This table collects calculated mean nearest-neighbour distance and Fermi velocity for 8 crystals of two elements. The calculations used revPBE and were carried out in Quantum ESPRESSO.

```
crystal             mean nearest-neighbour distance (Å)  mean Fermi velocity (×10⁵ m/s)
GaNi (CsCl type)                                   2.54                             6.9
WSi (CsCl type)                                    2.65                             4.5
OsSi (CsCl type)                                   2.57                             8.5
MgAg3 (Cu3Au type)                                 2.98                            11.9
NiAs (NiAs type)                                   2.47                             5.2
HfN (rock salt)                                    2.28                            10.5
InAg3 (Cu3Au type)                                 3.03                            11.6
NbGa2 (P6/mmm)                                     2.68                             4.2
```

The data give no clear connection between mean nearest-neighbour distance and Fermi velocity. Of the crystals in the table, InAg3 has the largest mean nearest-neighbour distance, at 3.03 Å, and HfN has the smallest mean nearest-neighbour distance, at 2.28 Å.